Calculated band gap, surface energy and work function for films with (110) faces that contain sulfur

This table gathers calculated band gap, surface energy and work function for 11 films with (110) faces that contain sulfur. The calculations were done in GPAW 26.7.0 with PBEsol.

| crystal | crystal structure | film | band gap (eV) | surface energy (J/m²) | work function (eV) |
|---|---|---|---|---|---|
| RuS2(110) | Pa-3 | 5.9 Å | 0.000 | 2.091 | 4.84 |
| ReTeS(110) | F-43m | 8.8 Å | 0.000 | 1.259 | 4.81 |
| LuS(110) | rock salt | 5.6 Å | 0.000 | 1.184 | 3.17 |
| ScS(110) | rock salt | 3.6 Å | 0.000 | 1.170 | 3.16 |
| NiS(110) | rock salt | 13.2 Å | 0.000 | 0.923 | 5.02 |
| CdS(110) | rock salt | 5.7 Å | 0.000 | 0.834 | 5.00 |
| ReMoTe2S2(110) | Imm2 | 15.0 Å | 0.000 | 0.590 | 4.75 |
| PtReTe2S2(110) | Imm2 | 15.3 Å | 0.000 | 0.445 | 5.05 |
| MgHgS2(110) | P4/mmm | 8.0 Å | 0.000 | 0.349 | 4.84 |
| CdSnS2(110) | P4/mmm | 11.1 Å | 0.000 | 0.269 | 4.18 |
| WSnTe2S2(110) | Imm2 | 16.1 Å | 0.000 | 0.246 | 4.92 |

Sorting by surface energy leaves the work function without a clear pattern.